## Crystals of space group Cm that contain antimony: Young's modulus and transverse speed of sound

For 10 crystals of space group Cm that contain antimony, the table gives Young's modulus and transverse speed of sound. The values come from SevenNet-l3i5 calculations that I run in SevenNet 0.13.0.

| crystal | Young's modulus (GPa) | transverse speed of sound (km/s) |
|---|---|---|
| AlGa4SbP4 | 91.74 | 2.97 |
| AlGa4SbAsP3 | 87.80 | 2.83 |
| AlGa4SbAs2P2 | 84.08 | 2.70 |
| InPtRuSb | 71.09 | 1.50 |
| In7SbAs2P4 | 66.95 | 2.30 |
| AlIn4SbAs4 | 55.66 | 2.04 |
| Al3GaIn2Sb3As3 | 54.64 | 2.10 |
| Ga2In3Sb3As2 | 45.76 | 1.80 |
| Al4InSb5 | 42.96 | 1.91 |
| AlIn4Sb5 | 35.31 | 1.59 |

- AlGa4SbP4 has the highest Young's modulus in the table, 91.74 GPa, and AlIn4Sb5 the lowest, 35.31 GPa.
- I see a tendency for the transverse speed of sound to be higher in crystals whose Young's modulus is higher.
- Compare InPtRuSb with Al3GaIn2Sb3As3. The Young's modulus is 71.09 GPa for InPtRuSb and 54.64 GPa for Al3GaIn2Sb3As3. The transverse speed of sound is 1.50 km/s and 2.10 km/s. So InPtRuSb has the higher Young's modulus and yet the lower transverse speed of sound.
- Averaged over the crystals that contain indium, 7 in all, the Young's modulus is 53.20 GPa. For the rest it is 87.87 GPa.